# Density, band gap, volume per atom and formation energy for a set of crystals that contain lead

Each row gives density, band gap, volume per atom and formation energy for one of 11 crystals that contain lead. The values come from HSE06 calculations in VASP.

```
crystal    structure  density (g/cm³)  band gap (eV)  volume per atom (Å³)  formation energy (eV/atom)
Pb2SeS         P-3m1            7.813            0.8                27.919                     -0.5786
Au2SiPbS4       I222            6.207            2.3                25.329                     -0.4247
Mg2SiPbP4        I-4            3.624            1.6                23.354                     -0.3237
SiPbO4           I-4            4.457            3.6                18.585                     -1.7101
SrPb2      CdI2 type            7.910            0.0                35.131                     -0.4328
MgSnPbSe3       P3m1            6.318            0.6                25.718                     -0.7578
SnPb5Te6        C2/m            7.779            0.9                34.160                     -0.4366
CsPbBr3         Pnma            4.871            3.7                39.529                     -1.4650
ZnCdPbSe3       P3m1            5.740            1.7                29.983                     -0.6185
CaSn2PbO6     P4/mmm            7.286            3.4                13.235                     -1.7768
RuPb2BiO6      Fm-3m            9.279            0.8                14.682                     -0.9304
```

- The density ranges from 3.624 g/cm³ for Mg2SiPbP4 to 9.279 g/cm³ for RuPb2BiO6.
- Where the band gap is larger, the density is mostly lower.
- An exception: CaSn2PbO6 has a larger band gap than Mg2SiPbP4 (3.4 eV against 1.6 eV), yet its density of 7.286 g/cm³ is higher than the 3.624 g/cm³ of Mg2SiPbP4.
- The 3 crystals that contain silicon have a mean density of 4.763 g/cm³. The others have a mean of 7.125 g/cm³.